## Crystals of space group P3m1 that contain tellurium: lattice parameter a and formation energy

The table below lists the lattice parameter a and formation energy of 16 crystals of space group P3m1 that contain tellurium. All values were calculated with SevenNet-l3i5 in SevenNet.

| crystal | a (Å) | formation energy (eV/atom) |
|---|---|---|
| MgZn2Te3 | 4.442 | -0.605 |
| Zn2HgTe2Se | 4.389 | -0.394 |
| ZnCdTe2 | 4.518 | -0.454 |
| Mg3Te2S | 4.396 | -1.007 |
| MgCdTe2 | 4.657 | -0.673 |
| HgCdTe2 | 4.699 | -0.315 |
| CuSbTeSe | 4.147 | -0.085 |
| LiGaTeS | 3.783 | -0.611 |
| Zn5PbTe6 | 4.395 | -0.436 |
| CuBiTe2 | 4.401 | -0.040 |
| PdTeSe | 3.967 | -0.315 |
| LiSbTeSe | 4.170 | -0.525 |
| Zn5CdTe5O | 4.318 | -0.453 |
| ZnCuTe2 | 4.249 | -0.218 |
| MgCd2Hg3Te6 | 4.698 | -0.387 |
| Mn2Zn2Te3Se | 4.116 | -0.185 |

The lattice parameter a and the formation energy did not appear to be related in any clear way. Although the lattice parameter a of Mg3Te2S (4.396 Å) was very close to that of Zn5PbTe6 (4.395 Å), the formation energy was clearly different: -1.007 eV/atom for Mg3Te2S and -0.436 eV/atom for Zn5PbTe6.